### Crystals that contain nickel: density of states near the Fermi level and Fermi velocity

The table below lists the calculated density of states near the Fermi level and Fermi velocity of 14 crystals that contain nickel, obtained with PBEsol in CP2K. All geometries come from an earlier relaxation with PBE. Keep in mind that the mean atomic mass follows from the formula alone.

```
crystal   structure  DOS within 0.2 eV of the Fermi level (states/eV per atom)  mean atomic mass (u)  mean Fermi velocity (×10⁵ m/s)
NiCu2Sn       F-43m                                                       0.40                 76.12                             8.3
In2NiSn      P4/mmm                                                       0.50                101.76                             7.4
NiSi2      fluorite                                                       0.30                 38.29                             6.9
AlNi      CsCl type                                                       0.43                 42.84                             6.9
Zn2NiPd      P4/mmm                                                       0.43                 73.97                             5.7
Mn2ZnNi      P4/mmm                                                       0.70                 58.49                             3.7
Al2NiW      Heusler                                                       0.84                 74.12                             3.6
TiZnNiCu       P4mm                                                       0.72                 58.87                             3.1
TaAl2Ni     Heusler                                                       0.84                 73.40                             3.1
NbAl2Ni     Heusler                                                       0.98                 51.39                             2.7
Ni2Pd     CdI2 type                                                       1.69                 74.60                             2.6
NiPd        WC type                                                       2.00                 82.56                             2.0
TiAl2Ni     Heusler                                                       1.06                 40.13                             2.0
Ni3Pd          R-3m                                                       2.94                 70.62                             1.7
```

- Fermi velocity and density of states near the Fermi level tend to move in opposite directions here, a higher Fermi velocity mostly coming with a lower density of states near the Fermi level.
- Against the tendency, In2NiSn combines a higher Fermi velocity than NiSi2 (7.4 ×10⁵ m/s against 6.9 ×10⁵ m/s) with a density of states near the Fermi level that is higher (0.50 states/eV per atom against 0.30 states/eV per atom).
- Of all entries, NiCu2Sn shows the highest Fermi velocity (8.3 ×10⁵ m/s), while Ni3Pd shows the lowest (1.7 ×10⁵ m/s).